Films that contain cadmium and their calculated mean nearest-neighbour distance and band gap

Below, mean nearest-neighbour distance and band gap for 9 films that contain cadmium. All of it was calculated in Quantum ESPRESSO at the PBEsol level.

```
crystal,crystal structure,film,mean nearest-neighbour distance (Å),band gap (eV)
LiCdCu2(10-10),P6_3/mmc,7.3 Å,2.46,0.0
ZnCdSe2(11-20),R3m,8.3 Å,2.45,1.6
ZrCdN2(10-10),R-3m,5.7 Å,2.03,0.0
Zn4CdTe5(11-20),R3m,4.3 Å,2.58,2.3
Cd2Hg2Te3Se(11-20),P3m1,9.1 Å,2.71,1.0
ZnCd2SeS2(100),Imm2,6.1 Å,2.38,1.8
CdTe(110),zinc blende,9.1 Å,2.77,1.4
MgCd4Te3Se2(100),I-4m2,9.0 Å,2.67,1.4
LiCdAg2(110),P4/mmm,4.5 Å,2.79,0.0
```

There is no clear pattern between mean nearest-neighbour distance and band gap across these crystals. Same mean nearest-neighbour distance roughly, 2.77 Å for CdTe(110) and 2.79 Å for LiCdAg2(110), but a clear gap in band gap, 1.4 eV against 0.0 eV. Looking at mean nearest-neighbour distance, the range runs from 2.03 Å for ZrCdN2(10-10) up to 2.79 Å for LiCdAg2(110).